## Crystals of the CdI2 type: maximum zone-centre phonon frequency without LO shift, Fermi velocity, mean nearest-neighbour distance and lattice parameter c

Calculations with r2SCAN, performed in GPAW, provide the maximum zone-centre phonon frequency without LO shift, Fermi velocity, mean nearest-neighbour distance and lattice parameter c of the 7 crystals of the CdI2 type gathered in the following table.

```
crystal  max. phonon at Γ, no LO shift (cm⁻¹)  mean Fermi velocity (×10⁵ m/s)  mean nearest-neighbour distance (Å)   c (Å)
Co2Pd                                  286.92                            3.92                                2.487  6.2643
WMo2                                   240.89                            7.92                                2.735  2.7370
Al2In                                  269.02                           13.59                                2.883  7.4459
Ta2C                                   647.85                            5.08                                2.191  4.9459
Al2Co                                  357.87                            5.28                                2.458  6.1264
PdTe2                                  177.67                            6.62                                2.717  5.2235
Al2Ni                                  370.63                            6.59                                2.459  6.0734
```

Crystals with a higher Fermi velocity tend to have a larger mean nearest-neighbour distance as well. An example of an exception is provided by Al2Co and Co2Pd. The Fermi velocity is higher for Al2Co (5.28 ×10⁵ m/s) than for Co2Pd (3.92 ×10⁵ m/s), but the mean nearest-neighbour distance is smaller for Al2Co, at 2.458 Å against 2.487 Å.